The table covers 17 films with (100) faces. Each row gives mean nearest-neighbour distance and surface energy as calculated with EAM, using LAMMPS 22 Jul 2025.

```
crystal        crystal structure    film  mean nearest-neighbour distance (Å)  surface energy (J/m²)
MgAl2(100)                  Cmcm   4.2 Å                                2.874                    0.8
Zr4CoAu(100)                I422  10.0 Å                                2.761                    1.3
TaW(100)                    Cmmm   9.7 Å                                2.755                    2.6
Au3Pd2(100)                 C2/m  12.1 Å                                2.739                    1.3
TaMo2(100)                  Fmmm   7.9 Å                                2.729                    2.5
WMo(100)                    Cmmm   6.3 Å                                2.722                    2.8
Au(100)                   I4/mmm   8.5 Å                                2.710                    1.5
WMo3(100)                   C2/m   8.9 Å                                2.704                    2.3
AlCu3Pt4(100)             I4/mmm   5.9 Å                                2.583                    2.3
Co3Ag(100)                I4/mmm   3.7 Å                                2.521                    1.6
Al2Ni(100)                  C2/m  18.9 Å                                2.507                    1.6
Co4NiPt2(100)               C2/m  12.7 Å                                2.498                    2.4
FeNi4Pd2(100)               C2/m   4.2 Å                                2.497                    1.9
CoNiCu(100)                 Imm2   4.9 Å                                2.474                    2.0
AlCu(100)                   C2/m  15.9 Å                                2.472                    1.6
Al2CoNi(100)              I4/mmm   8.1 Å                                2.438                    2.4
FeNi4(100)                  C2/m   3.6 Å                                2.422                    2.0
```

Of all the crystals here, MgAl2(100) comes out with the largest mean nearest-neighbour distance (2.874 Å), while FeNi4(100) has the smallest (2.422 Å). I see no clear relation between the surface energy and the mean nearest-neighbour distance in this table.